The table below lists the minimum direct gap and effective hole mass of 17 crystals of four elements, calculated with LDA in GPAW.

```
crystal      structure  minimum direct gap (eV)  hole mass (mₑ)
Zn5CdHg2Te8         Pm                      0.5            0.12
Al3In3As5P        P3m1                      0.5            0.12
Mg3Cd4HgSe8         Pm                      0.7            0.25
NbAlPb2O6         Pmm2                      1.2            0.44
LaTaSn2O6        Fm-3m                      1.2            0.44
Ba2InSbSe5      Cmc2_1                      1.1            0.55
BaSrTe2O6           Pm                      1.9            0.59
HfSi4GeN8          R3m                      1.4            0.70
ScNbCo2Bi2         R3m                      1.1            1.06
ScGaCu2S4        I-42m                      1.1            1.08
Ca2TaAlO6       P4/mmm                      2.3            1.17
Cs4WSO6             P3                      2.3            1.27
ZrGeSn2O8         Cmm2                      2.1            1.55
SiGeSnN4        P2_1/m                      1.9            1.60
ZrHf2Ge3O9      P4/mmm                      1.7            1.64
ZrTi2GeO8           Cm                      2.7            2.30
ScTaSi2O8        I-4m2                      4.1            2.38
```

- In most cases a crystal with a larger effective hole mass than another also has a larger minimum direct gap.
- Not every pair follows this. For ZrHf2Ge3O9 and Ca2TaAlO6 the effective hole mass is 1.64 mₑ and 1.17 mₑ, and the minimum direct gap is 1.7 eV and 2.3 eV, so ZrHf2Ge3O9 has the larger effective hole mass but the smaller minimum direct gap.
- ScGaCu2S4 is another exception: its effective hole mass is larger than that of BaSrTe2O6 (1.08 mₑ against 0.59 mₑ), yet its minimum direct gap is smaller (1.1 eV against 1.9 eV).
- Averaged over the 3 crystals that contain zirconium, the effective hole mass is 1.83 mₑ. The remaining crystals average 0.84 mₑ.

Calculations like these do not tell us whether all of these crystals can be made. Some of them exist only on paper.